Band gap and effective electron mass of crystals that contain aluminium

The following table gives calculated band gap and effective electron mass for 6 crystals that contain aluminium. The calculations used revPBE and were carried out in PySCF. Keep in mind that the geometries come from an earlier relaxation with PBE. Do not count the mean atomic mass among the computed results. It is fixed by the formula. Keep in mind that these calculations say nothing about whether every crystal listed can actually be made. Some are known only on paper.

| crystal | structure | band gap (eV) | electron mass (mₑ) | mean atomic mass (u) |
|---|---|---|---|---|
| Al4SbAs3 | P-43m | 0.85 | 0.14 | 56.81 |
| AlInP2 | P-4m2 | 1.64 | 0.16 | 50.94 |
| Al4Sb3As | P-43m | 0.76 | 0.17 | 68.52 |
| Al2GaInP4 | P-4m2 | 1.67 | 0.20 | 45.30 |
| YAl2InN4 | P3m1 | 1.49 | 0.22 | 39.21 |
| ScAl2InN4 | P3m1 | 1.71 | 0.29 | 33.72 |

The largest effective electron mass in the table belongs to ScAl2InN4, and the smallest effective electron mass belongs to Al4SbAs3. The table shows an inverse tendency between mean atomic mass and effective electron mass. A higher mean atomic mass mostly comes with a smaller effective electron mass. A counterexample: Al4Sb3As (mean atomic mass 68.52 u, effective electron mass 0.17 mₑ) and Al4SbAs3 (mean atomic mass 56.81 u, effective electron mass 0.14 mₑ). The mean atomic mass of Al4Sb3As is higher, yet its effective electron mass is larger.